Table of band gap, ionisation energy, electron affinity and surface energy for films with (110) faces that contain tellurium

Using the unnamed code with HSE06, we computed the band gap, ionisation energy, electron affinity and surface energy of 8 films with (110) faces that contain tellurium. The results are listed in the table.

| crystal | crystal structure | film | band gap (eV) | ionisation energy (eV) | electron affinity (eV) | surface energy (J/m²) |
|---|---|---|---|---|---|---|
| In2GeTe(110) | I-42d | 6.8 Å | 0.87 | 4.95 | 4.08 | 0.438 |
| AuSbTe(110) | C2/c | 4.2 Å | 1.10 | 4.86 | 3.77 | 0.088 |
| Ga2GeTe(110) | I-42d | 12.6 Å | 1.12 | 4.94 | 3.82 | 0.559 |
| GeSn4Te5(110) | I4 | 13.9 Å | 1.20 | 4.64 | 3.44 | 0.185 |
| HgZnTe2(110) | I-42d | 8.9 Å | 1.85 | 5.54 | 3.69 | 0.189 |
| MgHgTe2(110) | I-42d | 6.8 Å | 2.24 | 5.77 | 3.53 | 0.250 |
| ZnBeTe2(110) | I-42d | 6.2 Å | 2.25 | 5.88 | 3.63 | 0.362 |
| MgZnTe2(110) | I-42d | 15.5 Å | 2.89 | 6.02 | 3.13 | 0.309 |

Of all the crystals in the table, MgZnTe2(110) had the highest ionisation energy (6.02 eV), and GeSn4Te5(110) had the lowest ionisation energy (4.64 eV). I found that a higher ionisation energy usually went together with a larger band gap. In2GeTe(110) and GeSn4Te5(110) went against this. With 4.95 eV, In2GeTe(110) had a higher ionisation energy than GeSn4Te5(110), which had 4.64 eV. Even so, the band gap of In2GeTe(110), 0.87 eV, was smaller than that of GeSn4Te5(110), 1.20 eV.